# Change in volume per atom and distance to the site's neighbours of point defects in crystals that contain oxygen

Given below are change in volume per atom and distance to the site's neighbours of 9 point defects in crystals that contain oxygen, as calculated with BEEF-vdW using VASP.

| crystal | crystal structure | defect | change in volume (%) | mean distance to neighbours (Å) |
|---|---|---|---|---|
| InO | I4/mmm | 10% Pb | 3.92 | 2.35 |
| IrO2 | P4_2/mnm | P-doped, cell of 24 atoms | -3.61 | 1.78 |
| CoPtO2 | R-3m | 14.3% Ag | 1.04 | 2.14 |
| MgO | rock salt | Ti-doped, cell of 54 atoms | 0.69 | 2.19 |
| LaGaO3 | R-3c | Sn-doped, cell of 40 atoms | 3.51 | 2.13 |
| SnO2 | Pbcn | Br-doped, cell of 24 atoms | 8.68 | 2.56 |
| Y2Si2O7 | C2/m | Sc-doped, cell of 33 atoms | -2.21 | 2.15 |
| TiO2 | I4_1/amd | Ge-doped, cell of 54 atoms | -0.28 | 1.93 |
| WO3 | P4/ncc | Rh-doped, cell of 32 atoms | -0.99 | 1.91 |

Br-doped SnO2 has the largest change in volume per atom in the table, at 8.68 %. P-doped IrO2 has the smallest, at -3.61 %. A tendency is seen: as the distance to the site's neighbours rises, the change in volume per atom mostly rises with it. Against this trend, the change in volume per atom of Ti-doped MgO (0.69 %) is smaller than that of Sn-doped LaGaO3 (3.51 %), even though the distance to the site's neighbours of Ti-doped MgO (2.19 Å) is larger than that of Sn-doped LaGaO3 (2.13 Å). A close match in distance to the site's neighbours is found for Sn-doped LaGaO3 and Sc-doped Y2Si2O7, at 2.13 Å and 2.15 Å. In change in volume per atom they are clearly apart, at 3.51 % and -2.21 %.